# Formation energy and lattice parameter a across crystals of space group C2 that contain selenium

What follows are the calculated formation energy and lattice parameter a of 8 crystals of space group C2 that contain selenium. The method was LDA, and the program was SIESTA 5.4.2. No calculation was needed for the mean atomic mass. The chemical formula fixes it.

| crystal | mean atomic mass (u) | formation energy (eV/atom) | a (Å) |
|---|---|---|---|
| CrAgP2Se6 | 70 | −0.1628 | 6.25 |
| AgMoP2Se6 | 74 | −0.0643 | 6.33 |
| NiRhAs2Se6 | 79 | −0.1631 | 6.40 |
| AgWP2Se6 | 83 | −0.0134 | 7.16 |
| Te8Se | 122 | −0.0068 | 7.40 |
| NaIn2CuTe2Se2 | 91 | −0.4245 | 8.52 |
| In2CuAgTe2Se2 | 102 | −0.2271 | 8.54 |
| In2CuAuTe2Se2 | 113 | −0.1627 | 8.55 |

As a rule, the lattice parameter a is larger where the mean atomic mass is higher. Compare Te8Se with In2CuAgTe2Se2. The mean atomic mass is 122 u for Te8Se and 102 u for In2CuAgTe2Se2. The lattice parameter a is 7.40 Å for Te8Se and 8.54 Å for In2CuAgTe2Se2. So Te8Se has the higher mean atomic mass but the smaller lattice parameter a. In2CuAuTe2Se2 has the largest lattice parameter a in the table. The smallest belongs to CrAgP2Se6.